Table lists 14 crystals of four elements with mean nearest-neighbour distance and density, calculated with SevenNet-0 in SevenNet. Mean atomic mass: taken from the formula, not computed. Whether every crystal listed here can be synthesized is not settled by calculations of this kind, and some are known only on paper.

\begin{tabular}{lrrrr}
\hline
crystal & structure & mean atomic mass (u) & mean nearest-neighbour distance (Å) & density (g/cm³) \\
\hline
KNa4CuSb2 & R-3m & 54.77 & 2.98 & 3.14 \\
CuAgPdSn & Pm & 99.14 & 2.76 & 9.83 \\
Ga3Ge2BiS8 & C222 & 58.56 & 2.47 & 4.55 \\
Sb4TeSO4 & Cmmm & 71.07 & 2.46 & 6.63 \\
ScAgSO & I-4m2 & 50.22 & 2.36 & 5.19 \\
Bi4INO4 & C2/m & 104.08 & 2.34 & 8.80 \\
ZnPt3S5O & Amm2 & 82.69 & 2.25 & 7.58 \\
Sr3Hf2SnO9 & P-3m1 & 58.84 & 2.23 & 6.93 \\
Na2CuSbO4 & P-6m2 & 36.91 & 2.07 & 4.30 \\
Sc2FeRuO6 & R3 & 34.28 & 2.04 & 5.01 \\
HfZn2GeO6 & R3 & 47.79 & 1.96 & 7.32 \\
VCdAgO4 & Pnma & 47.89 & 1.91 & 5.65 \\
Mg3ZnSi2O8 & R-3m & 23.03 & 1.80 & 3.91 \\
HfTiSi2O8 & I-4m2 & 34.21 & 1.71 & 5.40 \\
\hline
\end{tabular}

Where the mean nearest-neighbour distance is larger, the mean atomic mass is mostly higher too. KNa4CuSb2 vs Bi4INO4: the mean nearest-neighbour distance of KNa4CuSb2 is larger (2.98 Å vs 2.34 Å), its mean atomic mass lower (54.77 u vs 104.08 u). Contrary to the trend. Mean nearest-neighbour distance is almost the same for ScAgSO and Bi4INO4, 2.36 Å and 2.34 Å. Mean atomic mass differs clearly: 50.22 u and 104.08 u. KNa4CuSb2 has the largest mean nearest-neighbour distance in the table, 2.98 Å. HfTiSi2O8 has the smallest, 1.71 Å.